Calculated mean nearest-neighbour distance, density and formation energy of crystals that contain silicon

Each of the 8 crystals that contain silicon below was calculated with PET-OMat-S in UPET 0.3.1, and the table gives the resulting mean nearest-neighbour distance, density and formation energy.

```
crystal            mean nearest-neighbour distance (Å)  density (g/cm³)  formation energy (eV/atom)
Si5Ge3 (P3m1)                                     2.40            3.452                      0.0265
Si7GeC8 (R3m)                                     1.90            3.547                     -0.1773
GaSi3 (Fm-3m)                                     2.74            4.040                      0.4853
V2FeSi (Heusler)                                  2.53            6.185                     -0.2091
TiTa2Si6 (C222)                                   2.57            7.341                     -0.4944
Co3SiGe (Cmcm)                                    2.32            7.654                     -0.2101
La2Pt2SiGe (Imm2)                                 2.70            9.294                     -1.1301
NiPd3Pt4Si8 (Pm)                                  2.41            9.660                     -0.5897
```

Of the crystals in the table, GaSi3 has the highest formation energy, 0.4853 eV/atom, and La2Pt2SiGe the lowest, -1.1301 eV/atom. The density and the formation energy tend to run against each other. A higher density usually comes with a lower formation energy. One case against the tendency: GaSi3 has a density of 4.040 g/cm³ and Si5Ge3 one of 3.452 g/cm³, but the formation energy of GaSi3 (0.4853 eV/atom) is higher than that of Si5Ge3 (0.0265 eV/atom).